# Calculated band gaps for a set of crystals of four elements

Here we give the band gaps for 6 crystals of four elements. These are calculated values, obtained with r2SCAN in GPAW. All calculations start from structures previously relaxed with PBE. Unlike the other columns, the mean atomic mass comes from the formula alone, not from the calculations.

| crystal | structure | band gap (eV) | mean atomic mass (u) |
|---|---|---|---|
| TiCoAuMo | P4mm | 0.00 | 99.93 |
| Ba2Hf2N3F3 | P-4m2 | 2.58 | 73.07 |
| BaSrHf2O6 | Fm-3m | 4.20 | 67.79 |
| AlGa2BiAs2 | I-4m2 | 0.00 | 87.54 |
| Ba2TiPbO6 | P4/mmm | 0.87 | 62.57 |
| YNi2B2C | I4/mmm | 0.00 | 39.99 |

For the other crystals the mean band gap is 0.00 eV, whereas the 3 crystals that contain barium average 2.55 eV. Knowing the mean atomic mass of a crystal in this set tells us little about its band gap.